Density of states near the Fermi level and net spin moment per atom across a set of films with (110) faces that contain nickel

Below are density of states near the Fermi level and net spin moment per atom for 11 films with (110) faces that contain nickel. Every value is a calculated result. The calculations used PBEsol and were run in GPAW.

```
crystal         crystal structure                     film  DOS within 0.2 eV of the Fermi level (states/eV per atom)  net moment per atom (μB)
CoNiPd(110)                  I4mm                    3.7 Å                                                       1.37                     1.038
CoNiPt2(110)                 Pmmm                    4.3 Å                                                       1.54                     0.876
BeCoNiGe(110)               F-43m                    3.9 Å                                                       0.59                     0.000
Al2FeNi3(110)                   –  12 Å, Fe at the surface                                                       0.67                     0.604
Ni(110)                         –   7 Å, Ni at the surface                                                       1.75                     0.667
CoNiCu2(110)                 Pmmm                    8.1 Å                                                       1.11                     0.539
Fe2NiPt3(110)                   –  11 Å, Ni at the surface                                                       0.78                     1.266
NiPt(110)                  P4/mmm                   11.4 Å                                                       1.52                     0.534
MnNiSb(110)          half-Heusler                   10.3 Å                                                       0.34                     1.333
Fe3Ni(110)                  Fm-3m                    4.0 Å                                                       1.04                     2.254
Fe3Co2Ni5(110)                  –   9 Å, Co at the surface                                                       0.99                     1.486
```

In this table, the density of states near the Fermi level and the net spin moment per atom show no clear relation. The largest net spin moment per atom in the table is that of Fe3Ni(110), 2.254 μB. The smallest is that of BeCoNiGe(110), 0.000 μB.